## Calculated volume per atom, density and minimum direct gap of crystals of space group F-43m

Below are 9 crystals of space group F-43m with their volume per atom, density and minimum direct gap, all calculated with PBEsol using CP2K.

| crystal | volume per atom (Å³) | density (g/cm³) | minimum direct gap (eV) |
|---|---|---|---|
| Zn4SiSnO8 | 10.829 | 5.87 | 1.2 |
| CaZrTiPbO6 | 13.005 | 6.16 | 2.4 |
| Cd4SiSnO8 | 13.030 | 6.59 | 0.4 |
| BaSrZrTiO6 | 13.352 | 5.72 | 2.4 |
| K2GaBO4 | 13.725 | 3.37 | 3.3 |
| KBaNbSnO6 | 13.784 | 5.83 | 2.7 |
| KBaZrNbO6 | 13.930 | 5.44 | 2.2 |
| ZrSiO4 | 23.587 | 2.15 | 5.0 |
| CsRbTl2Cl6 | 33.663 | 4.14 | 1.2 |

Crystals with a larger volume per atom mostly have a lower density. Cd4SiSnO8 breaks this tendency: its volume per atom is larger than that of Zn4SiSnO8 (13.030 Å³ against 10.829 Å³), yet its density is higher (6.59 g/cm³ against 5.87 g/cm³). Density is mean atomic mass over volume per atom. For Cd4SiSnO8 the volume per atom is larger than for Zn4SiSnO8, but the mean atomic mass, 51.7 u against 38.3 u, is larger by more, so Cd4SiSnO8 is the denser. K2GaBO4 and KBaZrNbO6 have nearly the same volume per atom (13.725 Å³ and 13.930 Å³), but their density differs clearly: 3.37 g/cm³ against 5.44 g/cm³.